We calculated the volume per atom and density of 9 crystals that contain molybdenum with PET-OMAD-S, using UPET 0.3.1, and collected the results in the table below. No calculation was needed for the mean atomic mass. It is fixed by each formula.

\begin{tabular}{lrrr}
\hline
crystal & mean atomic mass (u) & volume per atom (Å³) & density (g/cm³) \\
\hline
TiCoMo (Ima2) & 67.58 & 13.69 & 8.197 \\
AlMo3 (Immm) & 78.71 & 15.09 & 8.662 \\
W2Mo3 (C2/m) & 131.11 & 15.49 & 14.053 \\
La3Mo2N3O4 (Immm) & 59.55 & 13.45 & 7.352 \\
Nb3Mo3C4 (P4mm) & 61.46 & 11.98 & 8.516 \\
TiMoN2 (R3m) & 42.96 & 11.73 & 6.081 \\
TiNbMo2 (Imm2) & 83.17 & 15.88 & 8.696 \\
W2MoO9 (P4/mmm) & 50.64 & 13.73 & 6.122 \\
TiMo5 (P2/m) & 87.94 & 15.29 & 9.547 \\
\hline
\end{tabular}

By volume per atom, TiNbMo2 comes out on top with 15.88 Å³ and TiMoN2 at the bottom with 11.73 Å³. There is a clear tendency here. Where the volume per atom is larger, the mean atomic mass is usually higher too. W2MoO9 and Nb3Mo3C4 are an exception. W2MoO9 has a larger volume per atom than Nb3Mo3C4 (13.73 Å³ and 11.98 Å³), but a lower mean atomic mass (50.64 u and 61.46 u).